We ran PBEsol+D3 calculations in GPAW on 6 crystals of space group P-4m2 that contain phosphorus, and what you see in the table are the resulting lattice parameters c. You get the mean atomic mass straight from the formula, so it isn't a calculated result.

| crystal | mean atomic mass (u) | c (Å) |
|---|---|---|
| B2PN | 16.65 | 4.127 |
| Al2PN | 24.74 | 4.887 |
| Ga2PN | 46.11 | 4.990 |
| GaAlP2 | 39.66 | 5.448 |
| GaInP2 | 61.62 | 5.673 |
| In2BiP | 117.40 | 6.247 |

The lattice parameter c spans from 4.127 Å for B2PN up to 6.247 Å for In2BiP. There's a tendency here. Where the mean atomic mass is higher, the lattice parameter c is usually larger as well. Not every crystal fits, though. Ga2PN has a mean atomic mass of 46.11 u against 39.66 u for GaAlP2, but its lattice parameter c, at 4.990 Å, is smaller than the 5.448 Å of GaAlP2. Take the 3 crystals that contain nitrogen. Their mean lattice parameter c is 4.668 Å. For the remaining crystals it's 5.789 Å.